**Band gap, lattice parameter c and volume per atom for a set of crystals of space group P-3m1 that contain platinum**

We calculated the band gap, lattice parameter c and volume per atom of 6 crystals of space group P-3m1 that contain platinum. The method was TPSS, and the program was VASP.

| crystal | band gap (eV) | c (Å) | volume per atom (Å³) |
|---|---|---|---|
| Cs2PtC2 | 1.26 | 5.246 | 29.828 |
| Rb2PtC2 | 1.16 | 5.235 | 27.109 |
| K2PtC2 | 0.99 | 5.228 | 24.580 |
| In3Pt2 | 0.00 | 5.590 | 20.277 |
| Na2PtC2 | 0.32 | 5.210 | 18.633 |
| Al3Pt2 | 0.00 | 5.215 | 16.105 |

The series Na2PtC2 0.32 eV, K2PtC2 0.99 eV, Rb2PtC2 1.16 eV, Cs2PtC2 1.26 eV replaces one element by heavier members of its group. The band gap rises each time. As a rule, the band gap is larger where the volume per atom is larger. The rule does not always hold. Among the departures from this tendency is In3Pt2. Its volume per atom of 20.277 Å³ exceeds the 18.633 Å³ of Na2PtC2, whereas its band gap (0.00 eV) is smaller than the 0.32 eV found for Na2PtC2.